Below are calculated values for 7 crystals of space group I4mm. The table gives the mean nearest-neighbour distance, density and refractive index, computed with PBEsol in VASP. The calculations do not give the mean atomic mass. It is derived from the formula of each crystal.

| crystal | mean atomic mass (u) | mean nearest-neighbour distance (Å) | density (g/cm³) | long-wavelength refractive index |
|---|---|---|---|---|
| TaSbO5 | 55 | 1.902 | 4.89 | 1.887 |
| Sr4H4Br3Cl | 52 | 2.694 | 4.27 | 2.002 |
| K4Li4Te3S | 50 | 2.884 | 3.04 | 2.099 |
| Cs2TeBr5Cl | 92 | 2.919 | 4.35 | 2.017 |
| HfTiSn2O6 | 56 | 2.009 | 7.08 | 2.646 |
| Cs2SnBr5Cl | 91 | 2.846 | 4.39 | 1.874 |
| BaPb3O4 | 103 | 2.342 | 8.43 | 2.507 |

Of all crystals in the table, Cs2TeBr5Cl has the largest mean nearest-neighbour distance and TaSbO5 the smallest. In general, a higher density goes with a smaller mean nearest-neighbour distance. Compare BaPb3O4 with TaSbO5. The density is 8.43 g/cm³ for BaPb3O4 and 4.89 g/cm³ for TaSbO5. The mean nearest-neighbour distance is 2.342 Å for BaPb3O4 and 1.902 Å for TaSbO5, so it is larger for the crystal with the higher density.